**Crystals that contain oxygen: density and volume per atom**

The unnamed code was used to calculate the density and volume per atom of 7 crystals that contain oxygen with r2SCAN, and the results were entered in the table.

| crystal | structure | density (g/cm³) | volume per atom (Å³) |
|---|---|---|---|
| SnO | P-62m | 6.70 | 16.7 |
| CO | CsCl type | 3.00 | 7.7 |
| SnO | NiAs type | 6.87 | 16.3 |
| BaTiO3 | Cmmm | 6.07 | 12.8 |
| ZrO2 | P4_2/nmc | 6.04 | 11.3 |
| Tl3O2 | P-3m1 | 10.39 | 20.6 |
| KTaO3 | P4mm | 7.01 | 12.7 |

Crystals with a higher density tended to have a larger volume per atom as well. An exception was KTaO3: its density of 7.01 g/cm³ was higher than the 6.70 g/cm³ of SnO (P-62m), yet its volume per atom, 12.7 Å³, was smaller than that of SnO (P-62m), 16.7 Å³. The relation used was that density equals mean atomic mass over volume per atom. For masses in u and volumes in Å³, this ratio was multiplied by 1.6605 to obtain g/cm³.